## Minimum direct gap, density and volume per atom in crystals that contain barium from calculations

I calculated the minimum direct gap, density and volume per atom of 9 crystals that contain barium with PBE+D3(BJ). The program used was SIESTA 5.4.2. The results are collected in the table.

| crystal | minimum direct gap (eV) | density (g/cm³) | volume per atom (Å³) |
|---|---|---|---|
| Ba2AgSb (Heusler) | 0.575 | 5.989 | 34.95 |
| Ba2NaLiBi2 (P-62m) | 0.525 | 5.833 | 34.28 |
| BaS2 (Cmcm) | 1.756 | 3.609 | 30.90 |
| Ba2SO (R-3m) | 2.208 | 5.074 | 26.40 |
| BaLiP (P-62m) | 0.718 | 3.875 | 25.03 |
| BaAgTeF (P4/nmm) | 1.769 | 6.648 | 24.47 |
| BaAuTeF (P4/nmm) | 0.922 | 8.364 | 23.87 |
| BaBiBrO2 (I4mm) | 1.951 | 6.649 | 22.89 |
| BaSn2PbO6 (Pmm2) | 1.078 | 7.761 | 14.50 |

The table spans values of the density from 3.609 g/cm³ to 8.364 g/cm³. The top value is found for BaAuTeF. The bottom value is found for BaS2. In most cases, a larger volume per atom goes with a lower density.

The trend does not hold for Ba2AgSb and BaLiP. Ba2AgSb has a volume per atom of 34.95 Å³, while BaLiP has 25.03 Å³. However, Ba2AgSb has a density of 5.989 g/cm³, which is higher than the 3.875 g/cm³ of BaLiP. Why is Ba2AgSb denser than BaLiP, even with its larger volume per atom? The answer lies in the atomic masses. On average the atoms of Ba2AgSb weigh 126.07 u. Those of BaLiP weigh 58.41 u. The heavier atoms outweigh the extra volume.